# Calculated values of mean nearest-neighbour distance, density and maximum zone-centre phonon frequency without LO shift for crystals of two elements

We calculated the mean nearest-neighbour distance, density and maximum zone-centre phonon frequency without LO shift of 13 crystals of two elements with PET-OMat-S in UPET 0.3.1. The table reports the results. Unlike the other columns, the mean atomic mass requires no calculation beyond the formula.

| crystal | structure | mean nearest-neighbour distance (Å) | mean atomic mass (u) | density (g/cm³) | max. phonon at Γ, no LO shift (cm⁻¹) |
|---|---|---|---|---|---|
| In2Ir | antifluorite | 2.78 | 140.62 | 10.6 | 137.0 |
| WMo8 | I4/mmm | 2.74 | 105.72 | 11.1 | 255.0 |
| Ni3Rh5 | Cmm2 | 2.58 | 86.33 | 11.1 | 254.3 |
| TiIn | P4/mmm | 3.00 | 81.34 | 7.0 | 228.3 |
| ZrCu | CsCl type | 2.83 | 77.39 | 7.4 | 156.1 |
| TiPd | CsCl type | 2.75 | 77.14 | 8.0 | 166.1 |
| Ni4Rh | R-3m | 2.49 | 67.54 | 9.6 | 284.5 |
| ZrV2 | cubic Laves | 2.75 | 64.37 | 6.5 | 248.6 |
| Ni2Cu5 | R-3m | 2.52 | 62.16 | 9.0 | 279.1 |
| Mn7Co | Im-3m | 2.46 | 55.44 | 8.0 | 287.7 |
| Li3In | Fm-3m | 2.87 | 33.91 | 3.1 | 348.5 |
| TiO2 | P6_222 | 1.82 | 26.62 | 2.2 | 964.1 |
| GeB4 | R-3m | 1.87 | 23.17 | 4.0 | 883.9 |

The maximum zone-centre phonon frequency without LO shift is highest for TiO2 (964.1 cm⁻¹). It is lowest for In2Ir (137.0 cm⁻¹). The maximum zone-centre phonon frequency without LO shift and the mean atomic mass broadly run in opposite directions. Compare WMo8 with TiPd. The maximum zone-centre phonon frequency without LO shift is 255.0 cm⁻¹ for WMo8 and 166.1 cm⁻¹ for TiPd. The mean atomic mass, however, is 105.72 u for WMo8 and 77.14 u for TiPd, so it is higher for WMo8.